**Comparison of crystals of space group Pmm2 that contain antimony by mean nearest-neighbour distance and lattice parameter b**

Here you will find 12 crystals of space group Pmm2 that contain antimony with their mean nearest-neighbour distance and lattice parameter b, each value calculated using rev-vdW-DF2 as implemented in CP2K.

<table>
<tr><th>crystal</th><th>mean nearest-neighbour distance (Å)</th><th>b (Å)</th></tr>
<tr><td>Al4SbAs2P</td><td>2.487</td><td>4.102</td></tr>
<tr><td>Cu6SnSb</td><td>2.622</td><td>5.580</td></tr>
<tr><td>Au6SnSb</td><td>2.886</td><td>5.820</td></tr>
<tr><td>GaInSbP</td><td>2.561</td><td>4.321</td></tr>
<tr><td>Ag6SnSb</td><td>2.969</td><td>6.085</td></tr>
<tr><td>AlGaSbAs</td><td>2.561</td><td>4.238</td></tr>
<tr><td>Al3InSbP3</td><td>2.463</td><td>4.092</td></tr>
<tr><td>AlGaSbP</td><td>2.489</td><td>4.147</td></tr>
<tr><td>Al4Bi2SbP</td><td>2.637</td><td>4.353</td></tr>
<tr><td>GaInSbAs</td><td>2.630</td><td>4.399</td></tr>
<tr><td>GaInSbN</td><td>2.250</td><td>4.263</td></tr>
<tr><td>AlGaBiSb</td><td>2.729</td><td>4.493</td></tr>
</table>

Crystals with a larger lattice parameter b tend to have a larger mean nearest-neighbour distance as well, though the trend has exceptions. The trend does not hold for Cu6SnSb compared with Al4Bi2SbP. Although Cu6SnSb has the larger lattice parameter b, 5.580 Å against 4.353 Å, its mean nearest-neighbour distance of 2.622 Å is smaller than the 2.637 Å of Al4Bi2SbP. At 2.969 Å, Ag6SnSb tops the table in mean nearest-neighbour distance, while GaInSbN sits at the bottom with 2.250 Å.